# Results for films with (010) faces: minimum direct gap and ionisation energy

All values in the table were calculated with PBE+D3 using CP2K. They cover the minimum direct gap and ionisation energy of 9 films with (010) faces. The structures used here come from an earlier relaxation with PBE.

```
crystal	crystal structure	film	minimum direct gap (eV)	ionisation energy (eV)
Cd3HgSe2S2(010)	Cm	8.6 Å	1.383	5.825
CuSbS2(010)	Pnma	7.7 Å	1.122	5.082
Ge2SnN4(010)	P2_1/m	6.4 Å	0.555	6.085
SiCO4(010)	Cc	11.7 Å	3.007	8.450
SiO2(010)	Pna2_1	10.7 Å	4.056	8.131
KSb(010)	P2_1/c	7.1 Å	0.336	3.130
Al2Ga2InAs5(010)	Cm	8.2 Å	1.323	5.126
BaCa2F6(010)	Immm	11.7 Å	5.161	7.005
GaInAsP(010)	Cm	10.3 Å	1.069	5.160
```

- The largest minimum direct gap belongs to BaCa2F6(010) and the smallest minimum direct gap to KSb(010).
- Where the ionisation energy is higher, the minimum direct gap is usually larger too.
- Ge2SnN4(010) has a higher ionisation energy than Al2Ga2InAs5(010), 6.085 eV against 5.126 eV, but a smaller minimum direct gap, 0.555 eV against 1.323 eV. This runs against the trend.